This table covers 9 films with (010) faces that contain antimony. Their electron affinity and ionisation energy were calculated in VASP at the HSE06 level. Before these calculations, the crystal structures were relaxed with PBEsol.

| crystal | crystal structure | film | electron affinity (eV) | ionisation energy (eV) |
|---|---|---|---|---|
| Sc2Sb2Te5Se(010) | Cm | 6.0 Å | 4.349 | 5.285 |
| Sb2Te2Se(010) | C2/m | 8.4 Å | 4.159 | 4.980 |
| Al3GaSb3P(010) | Cm | 8.5 Å | 3.977 | 5.359 |
| In3Sb2As(010) | Imm2 | 13.5 Å | 3.942 | 4.951 |
| In3SbP2(010) | Imm2 | 12.9 Å | 3.808 | 4.955 |
| AlGa2SbAs2(010) | Imm2 | 8.3 Å | 3.789 | 5.202 |
| Ge2BiSbTe5(010) | Cm | 6.1 Å | 3.736 | 4.629 |
| CaAgSb(010) | Pnma | 6.8 Å | 3.537 | 4.409 |
| Sb4Te3Se3(010) | C2/m | 4.2 Å | 3.500 | 5.588 |

The largest electron affinity in the table belongs to Sc2Sb2Te5Se(010) (4.349 eV), the smallest to Sb4Te3Se3(010) (3.500 eV). Here the electron affinity does not follow the ionisation energy in any obvious way.